## Calculated density and mean nearest-neighbour distance of crystals that contain molybdenum

Table contents: density and mean nearest-neighbour distance of 8 crystals that contain molybdenum, from PBE calculations performed with VASP. The mean atomic mass column is obtained from composition alone, not from the calculations.

```
crystal,structure,density (g/cm³),mean nearest-neighbour distance (Å),mean atomic mass (u)
AlWMo,Imm2,10.792,2.6787,102.3
AgMo6S8,R-3,5.633,2.4232,62.7
Mo3Ge2PbC2,Cmm2,7.275,2.2238,83.0
TiMoN2,Pmma,7.197,2.1585,43.0
NbCrMo4N6,P3m1,8.521,2.1513,51.1
W3MoB8,P3m1,10.994,1.9406,61.2
Li4MoO4,I4/m,3.282,1.9286,20.9
MoP2O8,Pnnm,3.095,1.5720,26.0
```

Crystals with a larger mean nearest-neighbour distance tend to have a higher mean atomic mass. Compared with W3MoB8, TiMoN2 has a larger mean nearest-neighbour distance (2.1585 Å against 1.9406 Å), while its mean atomic mass is lower (43.0 u against 61.2 u). Mean nearest-neighbour distance is almost the same for W3MoB8 and Li4MoO4 (1.9406 Å, 1.9286 Å), whereas their mean atomic mass values are 61.2 u and 20.9 u. Among the listed crystals, mean nearest-neighbour distance is largest for AlWMo (2.6787 Å) and smallest for MoP2O8 (1.5720 Å).